**Calculated values of shear modulus and elastic constant C12, crystals of four elements**

The following 19 crystals of four elements were calculated with PET-OMat-S in UPET. The table gives their shear modulus and elastic constant C12.

```
crystal       structure  shear modulus (GPa)  C12 (GPa)
TaCrMo4N6          P3m1               191.94     174.68
TiVWC2              R3m               130.55     113.89
Ti3Cr3Al2C4        P3m1               107.87      90.89
Ni3Mo3SiGe2         P-6                87.99     130.99
Sr2MnFeO6        P4/mmm                85.76      68.75
SrFe2PbO6        P4/mmm                76.66      84.55
TiNbCoSi2         I-4m2                68.43     117.17
Ba2Zr2Hf3O12        R-3                62.02     108.05
Al6GaSb2As5         R3m                35.05      34.15
AlIn2AsP2          P3m1                31.59      39.44
In4SbAs2P         P-42m                24.32      35.41
AlGa2In3Sb6        P3m1                21.09      28.58
La2VMnO6            R-3                19.76     126.98
AlIn7Sb5As3        P3m1                19.71      31.56
AlGaIn3Sb5          R3m                19.40      26.96
NaGdInHg         P4/nmm                18.54      15.87
MnNiTeSe           P3m1                18.40      61.58
Sr10As5Br4Cl       R-3m                14.98      16.41
CuAgSnBi           P3m1                14.05      50.91
```

- Across the table, TaCrMo4N6 is at the top end of the shear modulus range with 191.94 GPa, and CuAgSnBi is at the bottom end with 14.05 GPa.
- The shear modulus mostly increases along with the elastic constant C12, with some exceptions.
- The tendency does not hold for La2VMnO6 and Sr2MnFeO6. Although La2VMnO6 has a higher elastic constant C12 (126.98 GPa against 68.75 GPa), its shear modulus is lower (19.76 GPa against 85.76 GPa).
- MnNiTeSe and AlGa2In3Sb6 also run against the tendency. The elastic constant C12 of MnNiTeSe is higher, at 61.58 GPa compared with 28.58 GPa, but its shear modulus, 18.40 GPa, is lower than that of AlGa2In3Sb6 (21.09 GPa).
- Splitting the table, the 3 crystals that contain titanium give a mean shear modulus of 102.28 GPa and the others a mean of 46.33 GPa.